**Calculated formation energy, band gap and volume per atom across crystals that contain magnesium**

The table below collects the calculated formation energy, band gap and volume per atom of 8 crystals that contain magnesium, obtained with LDA in Quantum ESPRESSO.

```
crystal,formation energy (eV/atom),band gap (eV),volume per atom (Å³)
MgSiN2 (R-3m),-1.32,4.38,8.222
Mg4TeSe3 (Cm),-1.12,1.94,26.938
MgTi2PbO6 (I4mm),-2.86,1.93,12.173
MgSiN2 (P3m1),-1.17,1.84,10.575
Mg2SnPBr3 (P4/mmm),-1.01,0.00,24.258
MgSnN2 (P3m1),-0.52,0.00,13.662
MgSnN2 (R3m),-0.51,0.00,13.692
MgRu (WC type),0.21,0.00,14.521
```

The formation energy ranges from −2.86 eV/atom for MgTi2PbO6 to 0.21 eV/atom for MgRu. As a rule, the formation energy tends to be lower where the band gap is larger. Against this tendency, MgSiN2 (R-3m) has a larger band gap than MgTi2PbO6 (4.38 eV against 1.93 eV) but a higher formation energy (−1.32 eV/atom against −2.86 eV/atom).